Formation energy, mean nearest-neighbour distance and band gap computed for a set of crystals that contain calcium

The table lists the formation energy, mean nearest-neighbour distance and band gap of 6 crystals that contain calcium, calculated with r2SCAN in VASP.

| crystal | formation energy (eV/atom) | mean nearest-neighbour distance (Å) | band gap (eV) |
|---|---|---|---|
| Ca3WO6 (P2_1/c) | −3.080 | 2.0445 | 3.592 |
| CaHfS3 (P3m1) | −1.809 | 2.6153 | 1.368 |
| CaZn5O6 (P3m1) | −1.837 | 1.9892 | 1.240 |
| CaAlBiO (P6_3mc) | −1.670 | 2.1694 | 1.219 |
| CaZn5Te6 (P-31m) | −0.445 | 2.8916 | 0.000 |
| CaAuGe (P-62m) | −0.634 | 2.8057 | 0.000 |

The calculated mean nearest-neighbour distance was largest for CaZn5Te6 (2.8916 Å) and smallest for CaZn5O6 (1.9892 Å). Crystals with a higher formation energy mostly had a larger mean nearest-neighbour distance as well. CaZn5O6 was an exception when compared with Ca3WO6. Its formation energy was higher, −1.837 eV/atom against −3.080 eV/atom, and yet its mean nearest-neighbour distance was smaller, 1.9892 Å against 2.0445 Å. The formation energy of CaHfS3 (−1.809 eV/atom) was close to that of CaZn5O6 (−1.837 eV/atom). Their mean nearest-neighbour distance, however, was clearly different, at 2.6153 Å and 1.9892 Å.